The following table covers 6 crystals that contain lutetium. Their band gap and mean nearest-neighbour distance are not measured values but results of revPBE calculations that I carried out with Quantum ESPRESSO.

```
crystal            band gap (eV)  mean nearest-neighbour distance (Å)
LuTe (rock salt)            0.00                                 3.03
LuS (rock salt)             0.00                                 2.70
LuMn4Al8 (I4/mmm)           0.00                                 2.58
LaLuO3 (P3m1)               4.27                                 2.27
LuYO3 (P3m1)                4.36                                 2.25
LuGa2InO6 (Cm)              2.01                                 1.97
```

A larger band gap usually goes with a smaller mean nearest-neighbour distance in this table. The tendency does not hold for LaLuO3 and LuGa2InO6. The band gap is 4.27 eV for LaLuO3 and 2.01 eV for LuGa2InO6, so it is larger for LaLuO3, whereas the mean nearest-neighbour distance of LaLuO3 (2.27 Å) is larger than that of LuGa2InO6 (1.97 Å). The mean band gap is 3.55 eV for the 3 crystals that contain oxygen and 0.00 eV for the others.